# Band gap, formation energy, density and mean nearest-neighbour distance of crystals of four elements

Below are 13 crystals of four elements. For each, band gap, formation energy, density and mean nearest-neighbour distance were computed with RPBE in Quantum ESPRESSO 7.5. A calculation like this says nothing about synthesis. Some of these crystals exist only on paper.

\begin{tabular}{lrrrrr}
\hline
crystal & structure & band gap (eV) & formation energy (eV/atom) & density (g/cm³) & mean nearest-neighbour distance (Å) \\
\hline
MgZnAl4O8 & F-43m & 4.311 & -2.6162 & 3.879 & 1.952 \\
YScAl2O6 & R32 & 4.023 & -3.0216 & 4.580 & 1.964 \\
Al2InBN4 & P-42m & 1.888 & -0.4890 & 4.623 & 1.792 \\
YAl2InN4 & P-42m & 1.289 & -0.7549 & 4.699 & 2.024 \\
AlInB2N4 & P3m1 & 0.932 & -0.1703 & 4.757 & 1.686 \\
AlGaInSb3 & P3m1 & 0.000 & -0.1628 & 4.827 & 2.742 \\
Al2GaInN4 & P-42m & 1.748 & -0.5803 & 4.960 & 1.970 \\
Al2Ga3InN6 & P31m & 1.942 & -0.5297 & 5.252 & 1.959 \\
AlGaInN3 & P3m1 & 0.734 & -0.3485 & 5.417 & 1.969 \\
SrTi2PbO6 & Fm-3m & 1.894 & -2.5518 & 6.387 & 2.157 \\
HfTi2CN2 & P3m1 & 0.000 & -1.3274 & 8.093 & 2.183 \\
LaFePtSi2 & I-4m2 & 0.000 & -0.7894 & 8.439 & 2.573 \\
LaFePtSn2 & I-4m2 & 0.000 & -0.4685 & 8.761 & 2.849 \\
\hline
\end{tabular}

Sort the rows by density, and the mean nearest-neighbour distance mostly rises along with it. One exception is Al2Ga3InN6. Its density is higher than that of YAl2InN4, 5.252 g/cm³ against 4.699 g/cm³. Yet its mean nearest-neighbour distance is smaller, 1.959 Å against 2.024 Å. Compare also AlInB2N4 and YScAl2O6. AlInB2N4 has the higher density: 4.757 g/cm³, while YScAl2O6 has 4.580 g/cm³. Its mean nearest-neighbour distance is nevertheless smaller: 1.686 Å, while YScAl2O6 has 1.964 Å.